**Data: elastic constant C11 and shear modulus of crystals that contain osmium**

Below are elastic constant C11 and shear modulus for 13 crystals that contain osmium. The values were computed with MACE-MPA-0, using MACE. The mean atomic mass is not a calculated result. It follows from the formula.

```
crystal,structure,C11 (GPa),shear modulus (GPa),mean atomic mass (u)
AlOs2Mo,Heusler,438,90,126
HfOs,CsCl type,386,116,184
MnCoOsSi,F-43m,312,98,83
Sr2ZrOsO6,P4/mmm,253,67,55
Ba2TaOsO6,P4/mmm,249,67,74
TiOsTe,half-Heusler,248,52,122
CoNiOsSi6,P3m1,210,31,53
Sr2CdOsO6,Fm-3m,202,30,57
Ba2GaOsO6,Fm-3m,190,64,63
HoOs2Sn2,I4/mmm,153,36,157
Ca2LiOsO6,Fm-3m,137,38,37
Li2NbOsN6,R-3,102,41,38
Li2TaOsS6,R3,82,16,58
```

Of the crystals listed, HfOs has the highest shear modulus and Li2TaOsS6 the lowest. As a tendency, elastic constant C11 is higher in crystals whose shear modulus is higher.

Li2NbOsN6 and Sr2CdOsO6 depart from this. The shear modulus of Li2NbOsN6 is higher (41 GPa against 30 GPa), but its elastic constant C11 is lower (102 GPa against 202 GPa). The mean shear modulus is 32 GPa among the 3 crystals that contain lithium and 65 GPa among the others.